### Table of minimum optical phonon frequency, static permittivity, band gap and density for crystals of space group C2 that contain oxygen

Below are 9 crystals of space group C2 that contain oxygen. Their minimum optical phonon frequency, static permittivity, band gap and density come from calculations with PBEsol in VASP 6.6.1.

```
crystal    min. optical phonon at Γ (cm⁻¹)  static relative permittivity  band gap (eV)  density (g/cm³)
Si3CO8                                  81                             5           5.84            2.641
CO2                                    145                             6           7.49            2.643
Si2SnO6                                112                             6           3.32            3.549
Ti2GeO6                                 81                             7           3.81            2.853
B3BiO6                                 126                             8           3.87            4.834
B3SbO6                                 134                             9           3.86            3.730
B3AsO6                                 126                             9           4.61            3.088
TiC2O6                                 104                             9           3.28            3.147
LuScSi2O7                              123                            10           4.76            4.933
```

Crystals with a higher density mostly have a higher static permittivity as well. This is a trend, not a strict rule. The trend does not hold for Si2SnO6 and B3AsO6. Si2SnO6 has a density of 3.549 g/cm³ and B3AsO6 one of 3.088 g/cm³. Still, the static permittivity of Si2SnO6 is lower: 6 against 9. We split the table into two groups. The 3 crystals that contain boron have a mean static permittivity of 9. The others average 7. The highest static permittivity belongs to LuScSi2O7, with 10. The lowest static permittivity belongs to Si3CO8, with 5.